In the table, 10 crystals of two elements are listed together with their volume per atom and density, obtained from PBE+D3(BJ) calculations performed in VASP 6.6.1. No calculation is involved in the mean atomic mass, which is determined by the formula.

<table>
<tr><th>crystal</th><th>structure</th><th>volume per atom (Å³)</th><th>density (g/cm³)</th><th>mean atomic mass (u)</th></tr>
<tr><td>BeF</td><td>R-3m</td><td>8.92</td><td>2.6</td><td>14.01</td></tr>
<tr><td>BP</td><td>P-6m2</td><td>15.62</td><td>2.2</td><td>20.89</td></tr>
<tr><td>AlNi3</td><td>Cu3Au type</td><td>10.93</td><td>7.7</td><td>50.77</td></tr>
<tr><td>MoS2</td><td>C2/m</td><td>18.30</td><td>4.8</td><td>53.36</td></tr>
<tr><td>CsH</td><td>rock salt</td><td>31.70</td><td>3.5</td><td>66.96</td></tr>
<tr><td>SnO</td><td>Pmmn</td><td>17.34</td><td>6.5</td><td>67.35</td></tr>
<tr><td>SnO</td><td>CsCl type</td><td>14.91</td><td>7.5</td><td>67.35</td></tr>
<tr><td>HfB</td><td>rock salt</td><td>13.83</td><td>11.4</td><td>94.65</td></tr>
<tr><td>SbAs</td><td>R3m</td><td>24.97</td><td>6.5</td><td>98.34</td></tr>
<tr><td>BiTe</td><td>rock salt</td><td>32.96</td><td>8.5</td><td>168.29</td></tr>
</table>

When the crystals are compared in pairs, the one with the higher density usually also has the higher mean atomic mass. This does not hold for AlNi3 compared with SnO (Pmmn). With a higher density, 7.7 g/cm³ versus 6.5 g/cm³, AlNi3 nonetheless has a lower mean atomic mass, 50.77 u versus 67.35 u. Because the atoms of SnO (Pmmn) occupy more room (17.34 Å³ per atom against 10.93 Å³ for AlNi3), SnO (Pmmn) is the less dense crystal, its heavier atoms notwithstanding. Of the crystals listed, HfB has the highest density, 11.4 g/cm³, and BP has the lowest density, 2.2 g/cm³.